Calculated with PBE+D4 in CP2K: band gaps of 12 crystals that contain bromine. Geometries were taken from PBE+D3(BJ) relaxations done before these calculations. The formula alone gives the mean atomic mass. It is not an output of the calculations.

| crystal | structure | band gap (eV) | mean atomic mass (u) |
|---|---|---|---|
| In2SbBr | P-6m2 | 0.000 | 107.83 |
| BiSBr | Pnma | 1.857 | 106.98 |
| HgPBr | Cm | 0.000 | 103.82 |
| Bi3SbS4Br4 | Pm | 1.718 | 99.71 |
| BiSbS2Br2 | Pmn2_1 | 1.680 | 92.44 |
| LiInI2Br2 | P2/m | 1.434 | 89.23 |
| BiSb3S4Br4 | Pm | 1.568 | 85.18 |
| La2C2IBr | Cm | 0.000 | 84.77 |
| SbSBr | Pnma | 1.605 | 77.91 |
| Zn6Sb3BrCl2 | P31m | 0.000 | 75.70 |
| MgZnBr4 | P2/m | 3.272 | 68.22 |
| Zn6P3BrCl2 | P31m | 0.000 | 53.00 |

Similar mean atomic mass does not mean similar band gap. For In2SbBr and BiSBr, the mean atomic mass is 107.83 u and 106.98 u, the band gap 0.000 eV and 1.857 eV. Here the band gap varies without a clear connection to the mean atomic mass.